# Maximum shift of a host atom and outward shift of the neighbours of point defects in crystals that contain gallium

Each row gives the maximum shift of a host atom and outward shift of the neighbours of one of 12 point defects in crystals that contain gallium, as calculated with PBEsol in Quantum ESPRESSO.

| crystal | crystal structure | defect | max. shift of a host atom (Å) | mean outward shift of neighbours (Å) |
|---|---|---|---|---|
| Al2GaN3 | P3m1 | Al vacancy (site 2 of 2), cell of 23 atoms | 0.25 | 0.24 |
| AlGaO3 | Cm | Ga vacancy (6-fold site), cell of 29 atoms | 0.40 | 0.19 |
| Ga2AsN | P3m1 | Ga vacancy (4-fold site), cell of 35 atoms | 0.45 | 0.10 |
| GaIn3As2P2 | Amm2 | As-on-In antisite (site 1 of 2), cell of 32 atoms | 0.11 | -0.03 |
| LiGaPd2 | Heusler | Ga vacancy, cell of 31 atoms | 0.03 | -0.03 |
| Y3Sc2GaN6 | P3m1 | Sc-on-Y antisite (site 3 of 3), cell of 36 atoms | 0.08 | -0.07 |
| Ga3InP4 | P-43m | P-on-In antisite, cell of 32 atoms | 0.09 | -0.09 |
| GaMo2C | P6_3/mmc | Mo vacancy, cell of 31 atoms | 0.10 | -0.10 |
| AlGaIn2O6 | P-6m2 | Ga-on-In antisite, cell of 30 atoms | 0.13 | -0.13 |
| YGa3N4 | P-43m | Ga-on-Y antisite, cell of 32 atoms | 0.20 | -0.20 |
| GaBP2 | P3m1 | B-on-Ga antisite (site 1 of 2), cell of 32 atoms | 0.24 | -0.24 |
| GaIn2As3 | I-4m2 | As vacancy (next to 4 In), cell of 29 atoms | 0.48 | -0.41 |

Here outward shift of the neighbours and maximum shift of a host atom vary without a clear connection. The mean maximum shift of a host atom is 0.35 Å among the 3 crystals that contain arsenic and 0.17 Å among the rest. Maximum shift of a host atom ranges from 0.03 Å for the Ga vacancy in LiGaPd2 to 0.48 Å for the As vacancy in GaIn2As3.